Calculated elastic constant C12 and Young's modulus of crystals that contain silicon

Listed are 6 crystals that contain silicon with their elastic constant C12 and Young's modulus, as calculated with RPBE in GPAW 26.7.0.

\begin{tabular}{lrr}
\hline
crystal & C12 (GPa) & Young's modulus (GPa) \\
\hline
HfPtSi (half-Heusler) & 123.5 & 165.90 \\
SiGe (zinc blende) & 42.4 & 129.20 \\
SiGe (P-6m2) & 39.2 & 125.77 \\
NiSi2 (fluorite) & 120.5 & 123.83 \\
Si3As4 (P-43m) & 34.1 & 89.85 \\
SiGeSn2 (P-4m2) & 17.0 & 76.63 \\
\hline
\end{tabular}

In most cases the elastic constant C12 is higher where the Young's modulus is higher. The tendency does not hold for SiGe (zinc blende) and NiSi2: the Young's modulus of SiGe (zinc blende) is higher (129.20 GPa against 123.83 GPa), while its elastic constant C12 is lower (42.4 GPa against 120.5 GPa). The mean elastic constant C12 is 32.9 GPa for the 3 crystals that contain germanium and 92.7 GPa for the remainder. HfPtSi has the highest elastic constant C12 in the table, at 123.5 GPa, and SiGeSn2 the lowest, at 17.0 GPa. The Young's modulus of SiGe (P-6m2) (125.77 GPa) is close to that of NiSi2 (123.83 GPa), while the elastic constant C12 is 39.2 GPa and 120.5 GPa respectively.